Calculations with PBE in VASP 6.6.1 gave the static permittivity, bulk modulus and minimum direct gap shown here. The set covers 9 crystals that contain lanthanum.

| crystal | structure | static relative permittivity | bulk modulus (GPa) | minimum direct gap (eV) |
|---|---|---|---|---|
| LaScSb2O6 | R3m | 10.8 | 64 | 3.5 |
| LaScAl2O6 | P-3m1 | 22.8 | 165 | 3.9 |
| LaScO3 | P2_1/m | 16.7 | 85 | 4.0 |
| La2O3 | P-3m1 | 30.5 | 114 | 4.0 |
| RbLaCl4 | R-3m | 10.3 | 21 | 4.0 |
| LaY2ScO6 | R3 | 21.8 | 134 | 4.4 |
| La2AlGaO6 | R-3 | 33.5 | 171 | 4.4 |
| LaYScAlO6 | R3 | 26.7 | 154 | 4.5 |
| LaLuAl2O6 | R3 | 20.9 | 166 | 5.1 |

Of all entries, La2AlGaO6 shows the highest bulk modulus, 171 GPa. At the other end is RbLaCl4, with 21 GPa. In most cases, where the static permittivity is higher, the bulk modulus is higher. Compare La2O3 and LaLuAl2O6. La2O3 has the higher static permittivity, 30.5 against 20.9. Its bulk modulus, 114 GPa, is still lower than the 166 GPa of LaLuAl2O6. Split the table by whether the crystals contain aluminium. The 4 that do have a mean bulk modulus of 164 GPa. The others have 84 GPa.